The values of mean nearest-neighbour distance and band gap shown here for 9 crystals that contain lead come from PBE calculations carried out in Quantum ESPRESSO.

```
crystal            structure  mean nearest-neighbour distance (Å)  band gap (eV)
Mg3PbF8                 Cmmm                               2.1635            3.8
PbBrCl                P4/nmm                               3.1208            2.7
GeSnPb2Cl8              P2/m                               2.9348            2.6
NbAlPb2O6             P4/mmm                               2.1082            1.0
Pb3Te2S                P-3m1                               3.1523            0.6
Zn2Hg3PbS6              P3m1                               2.4997            0.2
Mn6GePbC2             P4/mmm                               2.0897            0.0
KPbP                    Imma                               3.2056            0.0
PbSbO3      cubic perovskite                               2.2901            0.0
```

Of all the entries, KPbP comes out with the largest mean nearest-neighbour distance (3.2056 Å) and Mn6GePbC2 with the smallest mean nearest-neighbour distance (2.0897 Å). We see no consistent pattern between the mean nearest-neighbour distance and the band gap among these entries. PbBrCl and Pb3Te2S have almost the same mean nearest-neighbour distance (3.1208 Å and 3.1523 Å), but their band gap differs clearly: 2.7 eV against 0.6 eV.

Some of these crystals exist only on paper, and calculations like these do not show which of them can be made.